Calculations with PBE+D3(BJ) in VASP 6.6.1 gave formation energy and volume per atom for 11 crystals that contain boron. The results are listed below.

```
crystal    structure  formation energy (eV/atom)  volume per atom (Å³)
B8AsPN6         Pmm2                     -0.3674                 10.62
ScB7N8         P-6m2                     -0.3175                  9.89
InB7P4N4        Pmm2                     -0.2844                 12.76
B6SbN5          Amm2                     -0.2821                 10.41
InB5P2N4          Cm                     -0.1855                 11.86
AlB5P3N3        Amm2                     -0.1730                 11.79
ScB3As2N6       P3m1                     -0.1472                 11.26
InB5P2N4        Amm2                      0.0115                 12.44
AlB2P3          Amm2                      0.3346                 17.69
B2SbAs3        P-6m2                      0.4228                 20.76
AlB2As3         Amm2                      0.6037                 19.83
```

The formation energy is highest for AlB2As3 (0.6037 eV/atom) and lowest for B8AsPN6 (-0.3674 eV/atom). Sorted by volume per atom, the crystals show a mostly rising formation energy. A crystal with a larger volume per atom usually has a higher formation energy. InB7P4N4 does not follow this. Its volume per atom is larger than that of ScB3As2N6, 12.76 Å³ against 11.26 Å³. Yet its formation energy is lower: -0.2844 eV/atom against -0.1472 eV/atom. Of the crystals in the table, 8 contain nitrogen. Mean formation energy of this group: -0.2182 eV/atom. Mean formation energy of the others: 0.4537 eV/atom.